The mean nearest-neighbour distance and density of states near the Fermi level of crystals of three elements

I used SIESTA with PBE to calculate the mean nearest-neighbour distance and density of states near the Fermi level for 14 crystals of three elements. The table gives the values I obtained. I added the mean atomic mass for comparison. It is taken from the formula and is not an output of the calculations.

<table>
<tr><th>crystal</th><th>structure</th><th>mean nearest-neighbour distance (Å)</th><th>mean atomic mass (u)</th><th>DOS within 0.2 eV of the Fermi level (states/eV per atom)</th></tr>
<tr><td>NaVS2</td><td>R3m</td><td>2.56</td><td>34.5</td><td>1.077</td></tr>
<tr><td>Li3IrN</td><td>Pm-3m</td><td>2.08</td><td>45.4</td><td>0.844</td></tr>
<tr><td>Fe3PdPt</td><td>P4mm</td><td>2.62</td><td>93.8</td><td>0.718</td></tr>
<tr><td>Ta2AlIr</td><td>Pmmm</td><td>2.77</td><td>145.3</td><td>0.638</td></tr>
<tr><td>AlCoAg</td><td>I4mm</td><td>2.52</td><td>64.6</td><td>0.518</td></tr>
<tr><td>ZrCuSn2</td><td>P4/nmm</td><td>2.84</td><td>98.0</td><td>0.505</td></tr>
<tr><td>AlGaMo6</td><td>Pm-3</td><td>2.56</td><td>84.1</td><td>0.475</td></tr>
<tr><td>Ba3Al2Si2</td><td>Immm</td><td>2.98</td><td>74.6</td><td>0.445</td></tr>
<tr><td>InCuPt</td><td>half-Heusler</td><td>2.61</td><td>124.5</td><td>0.412</td></tr>
<tr><td>Ag2AuSb</td><td>P3m1</td><td>2.94</td><td>133.6</td><td>0.357</td></tr>
<tr><td>Cu3AgPt</td><td>R3m</td><td>2.63</td><td>98.7</td><td>0.326</td></tr>
<tr><td>Li2Au3Sn</td><td>C2/m</td><td>2.82</td><td>120.6</td><td>0.278</td></tr>
<tr><td>InB3P4</td><td>R3m</td><td>2.06</td><td>33.9</td><td>0.214</td></tr>
<tr><td>Si3Ge2Sn</td><td>P3m1</td><td>2.47</td><td>58.0</td><td>0.069</td></tr>
</table>

I found the highest density of states near the Fermi level for NaVS2, at 1.077 states/eV per atom, while the lowest belongs to Si3Ge2Sn, at 0.069 states/eV per atom. As far as this table shows, the density of states near the Fermi level does not follow the mean atomic mass in any obvious way. NaVS2 and InB3P4 have nearly the same mean atomic mass (34.5 u and 33.9 u), but their densities of states near the Fermi level are clearly different, at 1.077 states/eV per atom and 0.214 states/eV per atom.